**Computed change in volume per atom and distance to the site's neighbours for a set of point defects in crystals that contain titanium**

The following table holds results for 8 point defects in crystals that contain titanium, namely their change in volume per atom and distance to the site's neighbours. These were computed with GFN1-xTB in tblite.

```
crystal  crystal structure                      defect  change in volume (%)  mean distance to neighbours (Å)
Ti2CN                 Cmmm                    12.5% Sn                  -2.3                             2.11
Ti2C                  R-3m   N-doped, cell of 36 atoms                  -0.3                             2.11
Ti2O             CdI2 type                       25% N                  -1.1                             2.13
Ti2N                rutile                       25% V                 -10.5                             2.13
Ti4CN3                Cmmm                     16.7% F                   3.0                             2.19
TiC              rock salt  Sc-doped, cell of 32 atoms                   0.2                             2.21
Ti7C3N4                R3m                    4.76% Zr                   0.2                             2.21
Ti4O5                 I4/m                    6.25% Cd                   0.6                             2.52
```

At 3.0 %, the change in volume per atom of Ti4CN3 with 16.7% F is the largest in this set, while Ti2N with 25% V has the smallest change in volume per atom, -10.5 %. The change in volume per atom mostly follows the distance to the site's neighbours, so that a larger distance to the site's neighbours tends to come with a larger change in volume per atom. This does not hold for Ti2N with 25% V and N-doped Ti2C. Although Ti2N with 25% V has the larger distance to the site's neighbours of the two (2.13 Å against 2.11 Å), its change in volume per atom is smaller, at -10.5 % against -0.3 %. If only the 5 crystals that contain carbon are considered, the mean change in volume per atom is 0.2 %. The remaining crystals give a mean of -3.7 %.